This table contains 11 crystals that contain iodine. For each, the Fermi velocity and volume per atom were calculated with LDA in CP2K.

| crystal | mean Fermi velocity (×10⁵ m/s) | volume per atom (Å³) |
|---|---|---|
| MgNiPI (Pmm2) | 3.7 | 23.46 |
| MnI2 (P4/mmm) | 2.5 | 41.37 |
| CuI2 (P4/mmm) | 5.8 | 36.82 |
| Co2IN (P3m1) | 2.1 | 14.25 |
| KTiPI (R3m) | 1.1 | 24.98 |
| GaInPI (P4mm) | 7.1 | 25.66 |
| MgCuPI (R3m) | 3.3 | 21.88 |
| BiI (zinc blende) | 3.7 | 49.87 |
| NiI (rock salt) | 6.2 | 18.94 |
| MgCuPI (Pmm2) | 3.5 | 24.81 |
| BiI (P6_3/mmc) | 5.1 | 44.80 |

The Fermi velocity is highest for GaInPI, at 7.1 ×10⁵ m/s, and lowest for KTiPI, at 1.1 ×10⁵ m/s. No consistent trend connects the Fermi velocity with the volume per atom here.